Crystals that contain hafnium: density, density of states near the Fermi level and volume per atom

Below are calculated density, density of states near the Fermi level and volume per atom for 11 crystals that contain hafnium. Method: PBE, program: VASP 6.6.1.

| crystal | structure | density (g/cm³) | DOS within 0.2 eV of the Fermi level (states/eV per atom) | volume per atom (Å³) |
|---|---|---|---|---|
| Hf6BiSb | P-6m2 | 13.16 | 1.222 | 22.10 |
| HfTiCrN3 | Imm2 | 8.71 | 0.356 | 10.18 |
| Hf4CO3 | Pmmm | 13.32 | 0.421 | 12.06 |
| HfCoSi2Ge2 | R3m | 7.40 | 0.287 | 16.40 |
| Hf2TaNbC4 | C2/m | 11.91 | 0.301 | 11.83 |
| SrCaHfAlO6 | F-43m | 5.76 | 0.450 | 12.36 |
| HfWSiGe | Pmmm | 11.60 | 0.553 | 16.57 |
| Zr4Hf3Pb | Pmm2 | 9.92 | 0.969 | 23.18 |
| HfCoNiSi2 | I-4m2 | 8.65 | 0.596 | 13.53 |
| HfWS4 | I-4 | 5.13 | 1.035 | 26.48 |
| HfTaNb2N4 | P2/m | 11.33 | 0.405 | 11.01 |

Volume per atom and density of states near the Fermi level tend to move together here. The crystals with a larger volume per atom mostly show a higher density of states near the Fermi level. This does not hold for HfCoSi2Ge2 and Hf4CO3, though: the volume per atom of HfCoSi2Ge2 is larger (16.40 Å³ compared with 12.06 Å³), yet its density of states near the Fermi level is lower than that of Hf4CO3 (0.287 states/eV per atom compared with 0.421 states/eV per atom). Of all the crystals here, HfTiCrN3 has the smallest volume per atom, 10.18 Å³, and HfWS4 the largest, 26.48 Å³.